Using SevenNet-0 in SevenNet, we calculated the density, formation energy and mean nearest-neighbour distance of 12 crystals of space group P-1, and the results are collected in the table below. Mean atomic masses come straight from the formulae rather than from the calculations.

| crystal | mean atomic mass (u) | density (g/cm³) | formation energy (eV/atom) | mean nearest-neighbour distance (Å) |
|---|---|---|---|---|
| MgAs2H4O8 | 20.41 | 2.70 | −1.3754 | 1.35 |
| CaAs2H4O8 | 21.46 | 3.07 | −1.4880 | 1.37 |
| Na4TiO4 | 22.65 | 2.59 | −2.1605 | 2.07 |
| SrAs2H4O8 | 24.63 | 3.31 | −1.5011 | 1.37 |
| Zn2PHO5 | 26.97 | 3.96 | −1.7835 | 1.53 |
| KNaGa2O4 | 33.19 | 4.65 | −1.7512 | 2.15 |
| YSc6GaN8 | 33.78 | 4.76 | −1.6702 | 2.23 |
| Na4TaSb3O12 | 41.51 | 5.80 | −1.8710 | 2.07 |
| AlCu | 45.26 | 5.37 | −0.2288 | 2.47 |
| Sr4HfNb3O12 | 49.98 | 6.09 | −2.9331 | 2.16 |
| Sr4Hf3NbO12 | 58.54 | 7.02 | −3.2481 | 2.18 |
| LaMnFeIr2As12 | 90.19 | 8.23 | −0.4970 | 2.44 |

AlCu has the largest mean nearest-neighbour distance in the table, 2.47 Å, and MgAs2H4O8 the smallest mean nearest-neighbour distance, 1.35 Å. A larger mean nearest-neighbour distance tends to go with a higher mean atomic mass in this table. The trend is not without exceptions. The mean nearest-neighbour distance of YSc6GaN8 is larger than that of Sr4HfNb3O12, 2.23 Å compared with 2.16 Å, but the mean atomic mass of YSc6GaN8 is lower: 33.78 u against 49.98 u. The same thing happens with AlCu and Sr4Hf3NbO12, whose mean nearest-neighbour distances are 2.47 Å and 2.18 Å respectively. Despite the larger mean nearest-neighbour distance, AlCu ends up with a mean atomic mass of 45.26 u, which is lower than the 58.54 u of Sr4Hf3NbO12. AlCu (2.47 Å) and LaMnFeIr2As12 (2.44 Å) are a near match in mean nearest-neighbour distance. In mean atomic mass, however, they stand well apart, at 45.26 u and 90.19 u.